Here we collect 9 crystals of space group Pm-3n and their density, density of states near the Fermi level and mean nearest-neighbour distance. Every value was calculated with r2SCAN, using the unnamed plane-wave code.

\begin{tabular}{lrrr}
\hline
crystal & density (g/cm³) & DOS within 0.2 eV of the Fermi level (states/eV per atom) & mean nearest-neighbour distance (Å) \\
\hline
Ta3Sb & 15.087 & 0.322 & 2.712 \\
Ta3Rh & 15.811 & 0.438 & 2.645 \\
Mo & 10.029 & 0.517 & 2.588 \\
Mo3Sn & 10.216 & 0.566 & 2.622 \\
Ta & 16.253 & 0.753 & 2.722 \\
OsRe3 & 21.087 & 0.777 & 2.524 \\
Re3Sn & 17.576 & 0.985 & 2.594 \\
V & 6.263 & 1.109 & 2.452 \\
Cr3Rh & 8.873 & 1.485 & 2.364 \\
\hline
\end{tabular}

Of all crystals in the table, Ta has the largest mean nearest-neighbour distance (2.722 Å) and Cr3Rh the smallest mean nearest-neighbour distance (2.364 Å). On the whole, the mean nearest-neighbour distance and the density of states near the Fermi level move in opposite directions: a larger mean nearest-neighbour distance tends to come with a lower density of states near the Fermi level.

The trend breaks for Ta and Ta3Rh. Ta has a mean nearest-neighbour distance of 2.722 Å and Ta3Rh one of 2.645 Å, yet the density of states near the Fermi level is 0.753 states/eV per atom for Ta and 0.438 states/eV per atom for Ta3Rh, so higher for Ta. With a mean nearest-neighbour distance of 2.588 Å for Mo and 2.594 Å for Re3Sn, the two are almost equal there, yet the density of states near the Fermi level is 0.517 states/eV per atom against 0.985 states/eV per atom.